The table below lists the volume per atom, formation energy and density of 10 crystals of four elements, calculated with PBEsol in GPAW 26.7.0. Unlike the other columns, the mean atomic mass is derived from the formula alone and was not calculated.

| crystal | volume per atom (Å³) | formation energy (eV/atom) | density (g/cm³) | mean atomic mass (u) |
|---|---|---|---|---|
| Cs2AuBiI6 (P4/mmm) | 42.922 | -0.9552 | 5.545 | 143.3 |
| Mn2CoCuGe2 (P-6m2) | 12.184 | -0.0905 | 8.578 | 62.9 |
| Cs2CdSnCl6 (P4/mmm) | 30.867 | -1.5174 | 3.817 | 71.0 |
| CdSn2Pb3Te6 (Cmmm) | 31.391 | -0.3078 | 7.657 | 144.8 |
| Fe2GeSeS2 (Pc) | 14.209 | -0.5277 | 6.377 | 54.6 |
| Mg2ZnCdTe4 (Cm) | 31.970 | -0.5935 | 4.784 | 92.1 |
| Cu3AgAs4S4 (Pm) | 19.881 | -0.1505 | 5.056 | 60.5 |
| Sr2CaTa3O9 (P4/mmm) | 12.913 | -2.9043 | 7.734 | 60.1 |
| Hg6Te3SeS2 (P31m) | 30.554 | -0.1633 | 7.833 | 144.1 |
| CsZn4AsN2 (P4/mmm) | 17.050 | 0.0493 | 6.055 | 62.2 |

No crystal in the table exceeds the volume per atom of Cs2AuBiI6, which is 42.922 Å³, and none falls below that of Mn2CoCuGe2, which is 12.184 Å³. A larger volume per atom mostly goes together with a higher mean atomic mass in this table. The tendency does not hold for Cs2AuBiI6 and CdSn2Pb3Te6: with 42.922 Å³ the volume per atom of Cs2AuBiI6 is larger than the 31.391 Å³ of CdSn2Pb3Te6, while the mean atomic mass of Cs2AuBiI6, 143.3 u, is lower than that of CdSn2Pb3Te6, 144.8 u. CdSn2Pb3Te6 and Mg2ZnCdTe4 have nearly the same volume per atom (31.391 Å³ and 31.970 Å³), yet their mean atomic masses differ clearly, at 144.8 u and 92.1 u. Averaged over the 3 crystals that contain cadmium, the volume per atom is 31.409 Å³. For the others, the average is 21.388 Å³.